For 13 crystals of space group Cmc2_1, the table gives the effective electron mass, minimum direct gap and formation energy as we calculate them with r2SCAN, using GPAW. We take the mean atomic mass from the formula, not from the calculations.

```
crystal    mean atomic mass (u)  electron mass (mₑ)  minimum direct gap (eV)  formation energy (eV/atom)
Zn2CdSe3                  80.01               0.117                    1.561                      -0.816
Zn2CdS3                   56.56               0.185                    2.260                      -0.942
BaSrHgP2                  97.50               0.184                    0.708                      -1.022
Cs2Se3                   100.55               0.531                    1.123                      -0.998
Cd3Se2S                   87.87               0.113                    1.238                      -0.773
Zn3Se2S                   64.36               0.149                    2.200                      -0.898
RbKSe3                    72.30               0.507                    1.130                      -0.960
Mg2PbSe2S                 74.30               0.949                    2.755                      -1.163
Zn2CdTe3                 104.33               0.107                    1.579                      -0.563
In4CO4                    59.48               0.184                    1.450                      -1.078
Cd3TeSe2                 103.80               0.090                    0.711                      -0.679
RbKTe3                   101.47               0.485                    0.882                      -0.865
Li2GeS3                   30.45               0.755                    2.993                      -1.045
```

The formation energy tends to fall as the effective electron mass rises: where the effective electron mass is larger, the formation energy is mostly lower. The tendency does not hold for RbKSe3 and In4CO4. Although RbKSe3 has the larger effective electron mass of the two, 0.507 mₑ against 0.184 mₑ, its formation energy of -0.960 eV/atom is higher than the -1.078 eV/atom of In4CO4.

Likewise, RbKTe3 shows the larger effective electron mass (0.485 mₑ, compared with 0.184 mₑ for BaSrHgP2), while its formation energy is higher: -0.865 eV/atom against -1.022 eV/atom for BaSrHgP2. For the remaining crystals the mean formation energy is -0.970 eV/atom, while for the 3 that contain tellurium it is -0.702 eV/atom. Down the group, the formation energy grows step by step: Zn2CdS3 -0.942 eV/atom, Zn2CdSe3 -0.816 eV/atom, Zn2CdTe3 -0.563 eV/atom.